## A table of films that contain niobium and their work function and surface energy

Here are 16 films that contain niobium with their work function and surface energy. None of these numbers were measured. They come from PBEsol calculations run in GPAW.

| crystal | crystal structure | film | work function (eV) | surface energy (J/m²) |
|---|---|---|---|---|
| NbO2(001) | C2/m | 12.6 Å | 2.82 | 0.944 |
| HfNb2CN2(010) | Imm2 | 4.4 Å | 3.05 | 1.768 |
| NbC(11-20) | P6_3/mmc | 7.8 Å | 3.79 | 3.444 |
| Nb2MoSi6(001) | C222 | 19.6 Å | 3.96 | 2.380 |
| NbP(110) | I4_1md | 12.9 Å | 3.98 | 2.519 |
| TaNbC2(010) | C2/m | 7.9 Å | 3.98 | 3.588 |
| ZrNbP(001) | Pnma | 16.5 Å | 4.00 | 2.289 |
| TaNb2N3(10-10) | R32 | 8.8 Å | 4.20 | 3.313 |
| Nb2GeS(010) | Imm2 | 5.2 Å | 4.24 | 2.224 |
| TiNbSi3Ge(100) | C2 | 4.2 Å | 4.46 | 1.768 |
| TiNbSi2Ge2(110) | F222 | 4.2 Å | 4.52 | 1.550 |
| Ta2NbN3(10-10) | P-62m | 4.5 Å | 4.61 | 3.664 |
| Nb2AsP(100) | Imm2 | 6.7 Å | 4.65 | 2.646 |
| TaNbW2Mo2(010) | Amm2 | 6.8 Å | 4.82 | 3.195 |
| TaNbN2(100) | Imm2 | 5.8 Å | 4.89 | 3.547 |
| NbS2(100) | rutile | 15.0 Å | 5.51 | 0.558 |

The surface energy and the work function vary here without a clear connection. At the top for surface energy stands Ta2NbN3(10-10), with 3.664 J/m². At the bottom stands NbS2(100), with 0.558 J/m².